Computed lattice parameter a and density for crystals with the fluorite structure

We ran SevenNet-0 calculations in SevenNet for 13 crystals with the fluorite structure. The table shows the resulting lattice parameter a and density. Unlike the other columns, the mean atomic mass follows directly from the formula.

| crystal | a (Å) | density (g/cm³) | mean atomic mass (u) |
|---|---|---|---|
| SrI2 | 8.06 | 4.3 | 113.81 |
| AuBi2 | 7.07 | 11.6 | 204.98 |
| CaSi2 | 6.62 | 2.2 | 32.08 |
| WSi2 | 5.88 | 7.9 | 80.00 |
| NiW2 | 5.75 | 14.9 | 142.12 |
| IrSi2 | 5.73 | 8.8 | 82.80 |
| CoGe2 | 5.67 | 7.4 | 68.06 |
| SnO2 | 5.15 | 7.3 | 50.24 |
| ZnF2 | 5.06 | 5.3 | 34.46 |
| ScH2 | 4.78 | 2.9 | 15.66 |
| BeF2 | 4.58 | 3.3 | 15.67 |
| TiH2 | 4.42 | 3.8 | 16.63 |
| CrH2 | 4.10 | 5.2 | 18.00 |

Across the table, the lattice parameter a ranges from 4.10 Å for CrH2 to 8.06 Å for SrI2. Crystals with a larger lattice parameter a mostly have a higher mean atomic mass as well.

Compare CaSi2 and IrSi2. CaSi2 has a larger lattice parameter a (6.62 Å, against 5.73 Å for IrSi2), but a lower mean atomic mass (32.08 u, against 82.80 u). ScH2 and CrH2 are also an exception. ScH2 has the larger lattice parameter a (4.78 Å against 4.10 Å), but its mean atomic mass is lower: 15.66 u against 18.00 u. The mean lattice parameter a is 4.43 Å for the 3 crystals that contain hydrogen and 5.96 Å for the rest.